The table below gives the defect formation energy and maximum gap near the Fermi level of 10 selenium interstitials, calculated with r2SCAN in GPAW.

| crystal | crystal structure | defect | defect formation energy (eV) | max. gap near the Fermi level (eV) |
|---|---|---|---|---|
| Pb4Se3S | P4/mmm | Se interstitial, cell of 33 atoms | 1.4 | 0.521 |
| Cd3HgSeS3 | P3m1 | Se interstitial, cell of 33 atoms | 1.5 | 0.575 |
| Be4TeSe3 | P-43m | Se interstitial, cell of 33 atoms | 2.8 | 2.238 |
| GeSn2Te2Se | P3m1 | Se interstitial, cell of 25 atoms | 1.3 | 0.287 |
| Zn3Te2Se | P3m1 | Se interstitial, cell of 25 atoms | 1.8 | 1.386 |
| BaSe3 | P-42_1m | Se interstitial, cell of 33 atoms | 1.7 | 0.893 |
| Al2Se3 | R3 | Se interstitial, cell of 31 atoms | 2.9 | 0.909 |
| Zn3Cd3SeS5 | Cm | Se interstitial, cell of 25 atoms | 1.6 | 1.541 |
| K2Se3 | Cmc2_1 | Se interstitial, cell of 31 atoms | 2.3 | 0.981 |
| Zn6TeSe3S2 | Pm | Se interstitial, cell of 25 atoms | 2.5 | 1.409 |

On balance, a higher defect formation energy goes with a larger maximum gap near the Fermi level in this set. One departure from the trend involves the Se interstitial in Al2Se3 and the Se interstitial in Zn3Cd3SeS5. The defect formation energy is 2.9 eV for the Se interstitial in Al2Se3 and 1.6 eV for the Se interstitial in Zn3Cd3SeS5, whereas the maximum gap near the Fermi level is 0.909 eV and 1.541 eV respectively, so the maximum gap near the Fermi level of the Se interstitial in Al2Se3 is smaller despite its higher defect formation energy. Among the crystals that contain zinc, 3 in all, the mean maximum gap near the Fermi level comes to 1.445 eV, whereas the other entries give a mean of 0.915 eV. Of the crystals listed, the Se interstitial in Be4TeSe3 has the largest maximum gap near the Fermi level, at 2.238 eV, and the Se interstitial in GeSn2Te2Se the smallest maximum gap near the Fermi level, at 0.287 eV.

All defects are taken as neutral, with energies referred to exchange of atoms with the pure elements.